Work function and density of states near the Fermi level of films with (001) faces

We calculate the work function and density of states near the Fermi level of 8 films with (001) faces with r2SCAN+SOC, using the unnamed plane-wave code, and collect the results in the table below. A relaxation with r2SCAN provides the crystal structures used here.

| crystal | crystal structure | film | work function (eV) | DOS within 0.2 eV of the Fermi level (states/eV per atom) |
|---|---|---|---|---|
| NbPt8(001) | I4/mmm | 3.9 Å | 5.51 | 0.819 |
| CuPSe(001) | Pnma | 10.7 Å | 5.20 | 0.476 |
| PaC2(001) | I4/mmm | 12.2 Å | 4.46 | 0.888 |
| V4Pd5(001) | I4/mmm | 7.4 Å | 4.33 | 0.870 |
| Nb4O5(001) | P4_2/nmc | 9.6 Å | 4.19 | 0.349 |
| BaPt4Si4(001) | I4/m | 6.9 Å | 4.11 | 0.420 |
| ThRu2B2(001) | Fddd | 10.0 Å | 3.19 | 0.336 |
| ThPd(001) | Pnma | 5.8 Å | 2.96 | 1.397 |

No consistent trend links the work function to the density of states near the Fermi level among the crystals listed.